# Table of band gap, mean nearest-neighbour distance and density for crystals that contain oxygen

Below are the band gap, mean nearest-neighbour distance and density of 15 crystals that contain oxygen. The values come from HSE06+D3(BJ) calculations done in the unnamed plane-wave code, not from measurement.

| crystal | structure | band gap (eV) | mean nearest-neighbour distance (Å) | density (g/cm³) |
|---|---|---|---|---|
| HgO | P3_221 | 2.7 | 2.02 | 11.020 |
| CuO | P3_221 | 0.0 | 1.89 | 7.169 |
| NbO2 | Cm | 0.0 | 1.98 | 5.860 |
| AgCNO | P2_1/m | 4.5 | 1.42 | 4.154 |
| CdO | rock salt | 1.0 | 2.33 | 8.429 |
| Nb2O5 | C2/m | 3.8 | 1.84 | 4.614 |
| H5C5N3O | P-1 | 3.8 | 1.14 | 1.523 |
| H3C8NOF2 | P2_1/c | 1.7 | 1.22 | 1.769 |
| NiO2 | P6_3mc | 2.7 | 1.84 | 5.193 |
| H4C9N2O | C2/m | 2.9 | 1.20 | 1.659 |
| ZrO2 | R-3m | 5.7 | 2.10 | 5.230 |
| HfO2 | CdI2 type | 6.1 | 2.09 | 8.588 |
| NbO2 | R3m | 0.0 | 2.05 | 5.867 |
| TaO2 | CdI2 type | 0.0 | 2.06 | 9.776 |
| PH20C20S12O4F6 | P-1 | 0.0 | 1.32 | 1.926 |

The largest mean nearest-neighbour distance belongs to CdO, at 2.33 Å. The smallest belongs to H5C5N3O, at 1.14 Å. In most cases, the crystal with the higher density also has the larger mean nearest-neighbour distance. Compare HgO and ZrO2: HgO has a higher density, 11.020 g/cm³ against 5.230 g/cm³, and still its mean nearest-neighbour distance of 2.02 Å is smaller than the 2.10 Å of ZrO2.

These results say nothing about whether every crystal listed can actually be made. Some of them exist only on paper.